### Point defects in crystals that contain zinc compared by change in volume per atom and distance to the site's neighbours

Listed below are 7 point defects in crystals that contain zinc with their change in volume per atom and distance to the site's neighbours, each worked out in UPET with PET-OMat-S.

```
crystal,crystal structure,defect,change in volume (%),mean distance to neighbours (Å)
BaZn2P2,I4/mmm,10% Ga,0.2,2.45
MgZn2Cd2O5,R3m,"Sb-doped, cell of 30 atoms",0.3,2.15
ZnCd5S6,P3m1,"P-doped, cell of 36 atoms",0.7,2.44
Zn5CdTe6,Cm,"S-doped, cell of 24 atoms",-2.9,2.46
ZnO,zinc blende,3.7% Pb,2.2,2.31
Zn6Se5S,P3m1,"P-doped, cell of 48 atoms",0.4,2.32
Zn2Pb4Te5Se,Pm,10% P,-2.7,2.80
```

Of all the crystals in the table, Zn2Pb4Te5Se with 10% P has the largest distance to the site's neighbours at 2.80 Å, while Sb-doped MgZn2Cd2O5 has the smallest distance to the site's neighbours at 2.15 Å. If you sort the crystals by distance to the site's neighbours, the change in volume per atom generally falls as you go, if not at every single step.

Not all crystals follow this pattern. The distance to the site's neighbours is larger for P-doped ZnCd5S6 (2.44 Å) than for Sb-doped MgZn2Cd2O5 (2.15 Å), whereas the change in volume per atom of P-doped ZnCd5S6 (0.7 %) is larger than that of Sb-doped MgZn2Cd2O5 (0.3 %). BaZn2P2 with 10% Ga and S-doped Zn5CdTe6 are almost twins in distance to the site's neighbours (2.45 Å and 2.46 Å) but not in change in volume per atom, where they reach 0.2 % and -2.9 %.